## Crystals that contain oxygen: formation energy, mean nearest-neighbour distance and band gap

Below are calculated values of formation energy, mean nearest-neighbour distance and band gap for 14 crystals that contain oxygen. The calculations used revTPSS in VASP 6.6.1.

| crystal | formation energy (eV/atom) | mean nearest-neighbour distance (Å) | band gap (eV) |
|---|---|---|---|
| BSbO4 (P3_121) | −1.59 | 1.5536 | 2.4 |
| GeO2 (P6_222) | −1.59 | 1.7388 | 3.5 |
| K3NbO8 (I-42m) | −1.36 | 1.8619 | 2.8 |
| RuO2 (rutile) | −0.96 | 1.9423 | 0.0 |
| HfSnO4 (I4_1/amd) | −2.35 | 1.9869 | 2.4 |
| Ag6SbAsO8 (P23) | −0.49 | 2.0165 | 0.0 |
| Ca2NbAlO6 (Fm-3m) | −2.94 | 2.0582 | 2.9 |
| GaInO3 (cubic perovskite) | −1.18 | 2.0614 | 0.0 |
| Ag3SbO4 (P-43n) | −0.47 | 2.0846 | 0.0 |
| Mg2ZnCdS2O2 (Pm) | −1.43 | 2.1047 | 1.4 |
| MgO (rock salt) | −2.80 | 2.1133 | 4.7 |
| Sr2NbBiO6 (I4/m) | −2.41 | 2.1678 | 2.0 |
| Mg3TeO2 (P-3m1) | −1.70 | 2.3449 | 0.0 |
| SrO (rock salt) | −2.77 | 2.5904 | 3.3 |

The band gap tends to fall as the formation energy rises. Some crystals do not follow this. K3NbO8 has a higher formation energy than Mg3TeO2, at −1.36 eV/atom against −1.70 eV/atom. Yet its band gap is larger, at 2.8 eV against 0.0 eV.